**Results for crystals that contain silicon: effective hole mass and band gap**

In this experiment the effective hole mass and band gap of 12 crystals that contain silicon were computed with WC, and GPAW 26.7.0 was used for all runs. The table collects the results. The structures used here had been relaxed beforehand with a different method, PBE.

| crystal | hole mass (mₑ) | band gap (eV) |
|---|---|---|
| HfSiC2 (P6_3mc) | 0.4 | 1.0 |
| TiSiC2 (P3m1) | 0.7 | 1.1 |
| SrSc2Si2 (P4mm) | 0.8 | 0.3 |
| ZrSiC2 (P3m1) | 1.1 | 1.1 |
| ZrSi2GeO8 (P2/m) | 1.6 | 1.4 |
| BaSc2Si2 (P4mm) | 1.6 | 0.6 |
| TiSiO4 (P-42_1m) | 1.9 | 1.6 |
| Mg2SiGeO6 (R3) | 2.3 | 4.3 |
| SiGeO4 (C222_1) | 2.6 | 4.2 |
| TiSi2O6 (C2) | 2.6 | 4.1 |
| MgZnSiGeO6 (R3) | 2.9 | 3.3 |
| SnSiO4 (C222_1) | 4.1 | 2.9 |

No crystal here exceeds SnSiO4 in effective hole mass, which reaches 4.1 mₑ, and none falls below HfSiC2, which comes to 0.4 mₑ. Crystals with a larger effective hole mass tend to have a larger band gap as well. The effective hole mass of SnSiO4 is larger than that of Mg2SiGeO6, 4.1 mₑ compared with 2.3 mₑ, and still its band gap is smaller: 2.9 eV for SnSiO4, 4.3 eV for Mg2SiGeO6. For the 7 crystals that contain oxygen, the effective hole mass averages 2.6 mₑ. The others average 0.9 mₑ.